Computed band gap, mean nearest-neighbour distance and density of crystals of space group Pmmn that contain calcium

Below are the band gap, mean nearest-neighbour distance and density of 7 crystals of space group Pmmn that contain calcium. All values were calculated at the PBEsol level with VASP.

| crystal | band gap (eV) | mean nearest-neighbour distance (Å) | density (g/cm³) |
|---|---|---|---|
| Sr2CaWO6 | 2.8 | 2.0726 | 5.8 |
| CaMgO2 | 4.3 | 2.1730 | 3.5 |
| Ca2Mg2OF6 | 4.6 | 2.0789 | 3.2 |
| SrCa | 0.0 | 3.9243 | 2.3 |
| CaZnO2 | 2.4 | 2.1672 | 4.9 |
| CaYb | 0.0 | 3.7723 | 4.5 |
| CaZnS2 | 2.1 | 2.5557 | 3.7 |

Crystals with a larger mean nearest-neighbour distance tend to have a smaller band gap, although the trend is not strict. Compare CaMgO2 with Sr2CaWO6. The mean nearest-neighbour distance is 2.1730 Å for CaMgO2 and 2.0726 Å for Sr2CaWO6, so it is larger for CaMgO2, yet the band gap of CaMgO2, 4.3 eV, is larger than the 2.8 eV of Sr2CaWO6. Of the crystals listed, 4 contain oxygen. Their mean band gap is 3.5 eV, while the others have a mean of 0.7 eV.